### Crystals of space group P4/nmm: lattice parameter a and elastic constant C44

Calculated values of lattice parameter a and elastic constant C44 are reported here for 6 crystals of space group P4/nmm. All calculations used PBE as implemented in SIESTA.

| crystal | a (Å) | C44 (GPa) |
|---|---|---|
| HfSiS | 3.55 | 92.09 |
| FeAgAs | 3.91 | 24.36 |
| LaZnPO | 4.05 | 26.54 |
| NaZnP | 4.06 | 27.17 |
| NaHgP | 4.39 | 11.07 |
| WO3 | 5.35 | 56.38 |

Of all entries, HfSiS shows the highest elastic constant C44 (92.09 GPa) and NaHgP the lowest (11.07 GPa). Sorting the entries by lattice parameter a does not produce any clear trend in elastic constant C44.